Here we have calculated the densities of states near the Fermi level for 8 crystals that contain germanium, using SCAN as the method and GPAW as the program, and collected the results in a table. The structures used here were not relaxed with the same method but had been relaxed beforehand with r2SCAN. The values of mean atomic mass are not outcomes of the calculations but follow from the formula of each crystal.

\begin{tabular}{lrr}
\hline
crystal & mean atomic mass (u) & DOS within 0.2 eV of the Fermi level (states/eV per atom) \\
\hline
PdPtSiGe (Pmc2\_1) & 101 & 0.24 \\
GeSn (Fmmm) & 96 & 0.37 \\
GeSn (zinc blende) & 96 & 0.03 \\
Pd6SiGe2 (P-6) & 90 & 0.21 \\
Rh3Ge2Se2 (R-3m) & 87 & 0.36 \\
HfTi3Ge4 (Pmmm) & 77 & 0.45 \\
LiPd2Ge (Heusler) & 73 & 0.42 \\
LiGa2Ge (Heusler) & 55 & 0.57 \\
\hline
\end{tabular}

Reading down the column, we find that the density of states near the Fermi level is highest for LiGa2Ge, at 0.57 states/eV per atom, and lowest for GeSn (zinc blende), at 0.03 states/eV per atom. As a rule of thumb for this table, a higher density of states near the Fermi level mostly comes with a lower mean atomic mass, even if not every pair of crystals follows it. We should not expect the rule to hold for every pair. For PdPtSiGe and GeSn (zinc blende), the density of states near the Fermi level values are 0.24 states/eV per atom and 0.03 states/eV per atom, so PdPtSiGe has the higher one, but the mean atomic mass values are 101 u and 96 u, and the mean atomic mass of PdPtSiGe is higher.